Crystals of space group P3m1: elastic constant C33, lattice parameter a and elastic constant C11 from calculation

Using LAMMPS 22 Jul 2025 at the MEAM level, the elastic constant C33, lattice parameter a and elastic constant C11 were worked out for 6 crystals of space group P3m1, as the table shows. The average atomic mass came from the formula alone, not from the calculations.

| crystal | C33 (GPa) | a (Å) | C11 (GPa) | mean atomic mass (u) |
|---|---|---|---|---|
| FePd | 227 | 2.6737 | 276.7 | 81.1 |
| Co7Pd3 | 421 | 2.6253 | 332.3 | 73.2 |
| FeCo4Ni3 | 366 | 2.4980 | 326.5 | 58.5 |
| Fe2Co7Ni | 362 | 2.5087 | 312.7 | 58.3 |
| FeCo2Ni | 342 | 2.5083 | 314.3 | 58.1 |
| FeCoNi | 340 | 2.5109 | 315.6 | 57.8 |

Crystals with a higher elastic constant C33 mostly had a higher elastic constant C11 as well. The tendency did not hold for Fe2Co7Ni and FeCoNi. Although Fe2Co7Ni had the higher elastic constant C33, 362 GPa against 340 GPa, its elastic constant C11 was lower (312.7 GPa against 315.6 GPa). No crystal in the table exceeded the elastic constant C11 of Co7Pd3, which came to 332.3 GPa, and none fell below the 276.7 GPa of FePd.